# Results for crystals of space group Imm2: band gap, volume per atom and density

For 15 crystals of space group Imm2, the table gives the band gap, volume per atom and density as calculated with WC. The calculations were run in GPAW 26.7.0.

| crystal | band gap (eV) | volume per atom (Å³) | density (g/cm³) |
|---|---|---|---|
| GaIn2BiSb2 | 0.0 | 33.49 | 6.213 |
| GaIn2Sb3 | 0.0 | 32.38 | 5.681 |
| GaIn2Sb2As | 0.0 | 30.36 | 5.632 |
| SiSn | 0.0 | 28.28 | 4.309 |
| GaIn2AsP2 | 0.3 | 24.50 | 4.927 |
| SiGe | 0.0 | 22.67 | 3.689 |
| Al3As2P | 1.3 | 22.08 | 3.281 |
| Al4GaP5 | 1.5 | 20.51 | 2.692 |
| TaNbP2 | 0.0 | 15.60 | 8.936 |
| B3SbAs2 | 0.8 | 14.92 | 5.638 |
| B3SbP2 | 0.5 | 13.35 | 4.479 |
| K2TaNbO6 | 2.0 | 12.73 | 5.842 |
| SiC | 0.2 | 11.30 | 2.946 |
| MgZnAl2Ga2O8 | 3.4 | 10.07 | 4.840 |
| AlB2N3 | 2.9 | 7.25 | 3.459 |

The 4 crystals that contain aluminium have a mean band gap of 2.3 eV, against 0.3 eV for the rest. In this table, a larger volume per atom mostly goes along with a smaller band gap. SiC and Al4GaP5 are one counterexample. The volume per atom of Al4GaP5 (20.51 Å³) is larger than that of SiC (11.30 Å³), but the band gap of Al4GaP5 (1.5 eV) is larger than that of SiC (0.2 eV). GaIn2AsP2 and TaNbP2 also depart from the tendency: the volume per atom is larger for GaIn2AsP2 (24.50 Å³) than for TaNbP2 (15.60 Å³), whereas the band gap is larger for GaIn2AsP2 (0.3 eV) than for TaNbP2 (0.0 eV).